The table holds 9 films that contain cadmium. It lists their surface energy and mean nearest-neighbour distance. UPET was used to compute these with PET-OMAD-S.

| crystal | crystal structure | film | surface energy (J/m²) | mean nearest-neighbour distance (Å) |
|---|---|---|---|---|
| ZnCd2Hg2Te5(11-20) | R3m | 4.6 Å | 0.19 | 2.6934 |
| CdGeN2(11-20) | P3m1 | 4.9 Å | 0.89 | 1.8946 |
| HgCdSe2(11-20) | P3m1 | 4.3 Å | 0.21 | 2.5575 |
| Zn4CdS5(100) | I-4m2 | 5.9 Å | 0.52 | 2.2985 |
| Zn2Cd2TeSe3(010) | Cm | 6.3 Å | 0.27 | 2.4832 |
| Cd3TeSeS(010) | Imm2 | 6.6 Å | 0.33 | 2.5739 |
| Cd5Se2S3(100) | I-4m2 | 6.3 Å | 0.41 | 2.5086 |
| MgCdS2(11-20) | P3m1 | 6.1 Å | 0.50 | 2.4175 |
| MgCd2Te3(010) | Imm2 | 13.7 Å | 0.25 | 2.7721 |

MgCd2Te3(010) has the largest mean nearest-neighbour distance in the table, at 2.7721 Å. CdGeN2(11-20) has the smallest, at 1.8946 Å. Crystals with a higher surface energy mostly have a smaller mean nearest-neighbour distance. This is a tendency, not a strict rule. Compare Cd3TeSeS(010) with HgCdSe2(11-20). The surface energy is higher for Cd3TeSeS(010), at 0.33 J/m² against 0.21 J/m². The mean nearest-neighbour distance of Cd3TeSeS(010), 2.5739 Å, is nevertheless larger than that of HgCdSe2(11-20), 2.5575 Å.